The table below lists the volume per atom and density of 9 crystals of four elements, calculated with PBE in the unnamed plane-wave code. The mean atomic mass listed in the table is not a result of the calculations but follows directly from the chemical formula.

| crystal | structure | volume per atom (Å³) | density (g/cm³) | mean atomic mass (u) |
|---|---|---|---|---|
| HfVWC3 | P-3m1 | 10.6 | 11.704 | 75 |
| Ca4Mn2Ga2O11 | P4/mmm | 11.5 | 4.433 | 31 |
| CaTi2PbO6 | P4/mmm | 12.1 | 6.030 | 44 |
| AlBAsN | P3m1 | 12.6 | 4.177 | 32 |
| NiIr3Si2Ge2 | Fmm2 | 14.1 | 12.323 | 105 |
| Zr2Ge2SO | P4mm | 16.4 | 6.354 | 63 |
| K4CrPtF12 | R-3m | 16.9 | 3.450 | 35 |
| Al2In2AsP3 | Fmm2 | 24.1 | 3.886 | 56 |
| Y3Au3Se4S2 | R3 | 26.7 | 6.421 | 103 |

There is a general tendency for the mean atomic mass to be higher in crystals with a higher density. One departure from the trend concerns Ca4Mn2Ga2O11 and K4CrPtF12. With a density of 4.433 g/cm³, Ca4Mn2Ga2O11 lies above K4CrPtF12 at 3.450 g/cm³, but its mean atomic mass, 31 u, is lower than that of K4CrPtF12, 35 u.

The atoms of K4CrPtF12 occupy more room than those of Ca4Mn2Ga2O11 (16.9 Å³ against 11.5 Å³ per atom). This accounts for the lower density of K4CrPtF12, even though its atoms are heavier. Zr2Ge2SO and Y3Au3Se4S2 differ little in density, with 6.354 g/cm³ and 6.421 g/cm³ respectively, but considerably in mean atomic mass, with 63 u and 103 u.